For 9 point defects in crystals that contain magnesium, the maximum shift of a host atom, outward shift of the neighbours and defect formation energy were calculated with MACE-MPA-0. The calculations were done in MACE 0.3.16. The table shows the results.

| crystal | crystal structure | defect | max. shift of a host atom (Å) | mean outward shift of neighbours (Å) | defect formation energy (eV) |
|---|---|---|---|---|---|
| MgTiO3 | C2/m | Ti vacancy, cell of 29 atoms | 0.9 | 0.2 | 12.345 |
| MgSiO3 | R32 | O vacancy (next to 2 Mg and 2 Si), cell of 39 atoms | 0.2 | 0.1 | 6.768 |
| Mg3Zn5O8 | Pm | Mg vacancy (site 3 of 3), cell of 31 atoms | 0.4 | 0.2 | 6.732 |
| MgZn4O5 | R3m | O vacancy (site 2 of 5), cell of 29 atoms | 0.3 | -0.1 | 5.851 |
| Mg3ZnO4 | R-3m | O vacancy (next to 3 Mg and 3 Zn), cell of 31 atoms | 0.1 | 0.0 | 5.640 |
| MgTi4O8 | R-3m | O vacancy (3-fold site), cell of 25 atoms | 0.3 | 0.2 | 5.213 |
| Mg2BiSb3O12 | Cmm2 | O vacancy (site 2 of 6), cell of 35 atoms | 0.3 | 0.2 | 2.853 |
| Li2MgZnAg4 | R-3m | Li-on-Mg antisite, cell of 32 atoms | 0.1 | 0.0 | 0.037 |
| MgZnO2 | P3m1 | Mg-on-Zn antisite, cell of 36 atoms | 0.0 | 0.0 | -2.388 |

- Most crystals with a larger maximum shift of a host atom also show a higher defect formation energy. This does not have to hold for every pair.
- The trend does not hold for the O vacancy in MgZn4O5 and the O vacancy in MgSiO3. The O vacancy in MgZn4O5 has a maximum shift of a host atom of 0.3 Å, while the O vacancy in MgSiO3 has 0.2 Å. However, the O vacancy in MgZn4O5 has a defect formation energy of 5.851 eV, which is lower than the 6.768 eV of the O vacancy in MgSiO3.
- Of the crystals in the table, 5 contain zinc. Their mean defect formation energy is 3.174 eV. The mean defect formation energy of all others is 6.795 eV.

Every defect in this list is neutral. Atoms are exchanged with the pure elements to form it, and the energies are given on that basis.